The table lists net spin moment per atom, degree of spin polarisation near the Fermi level and volume per atom for 9 crystals of space group P3m1 that contain nitrogen, all calculated with PBEsol in the unnamed code. As with any calculation of this kind, there is no indication of whether all these crystals can be made. Some exist only on paper.

```
crystal    net moment per atom (μB)  degree of spin polarisation (%)  volume per atom (Å³)
ZrCr3CN3                       0.05                              8.5                  9.00
VFe2N3                         0.10                             20.8                  9.57
MgVN2                          0.25                             98.5                 10.21
Zr2TiMoN4                      0.03                              1.6                 10.91
ZrTiMo2N4                      0.05                             10.1                 10.23
VW3N4                          0.02                              2.3                 11.29
ZrTiCrN3                       0.32                              3.6                  9.79
ZrCrCN                         0.41                             61.0                 10.65
VAlAsN                         0.51                             50.4                 15.58
```

Of the crystals in the table, MgVN2 has the highest degree of spin polarisation near the Fermi level, 98.5 %, and Zr2TiMoN4 the lowest degree of spin polarisation near the Fermi level, 1.6 %. On the whole, the crystals with a higher degree of spin polarisation near the Fermi level are also those with a larger net spin moment per atom, with some exceptions. VFe2N3 runs against this: its degree of spin polarisation near the Fermi level is higher than that of ZrTiCrN3 (20.8 % against 3.6 %), yet its net spin moment per atom, 0.10 μB, is smaller than the 0.32 μB of ZrTiCrN3. MgVN2 and VAlAsN also go against the tendency. The degree of spin polarisation near the Fermi level of MgVN2 is higher, 98.5 % compared with 50.4 %, but the net spin moment per atom of MgVN2 is smaller, 0.25 μB compared with 0.51 μB. For the 3 crystals that contain titanium, the mean degree of spin polarisation near the Fermi level comes to 5.1 %. The other crystals give a mean of 40.2 %.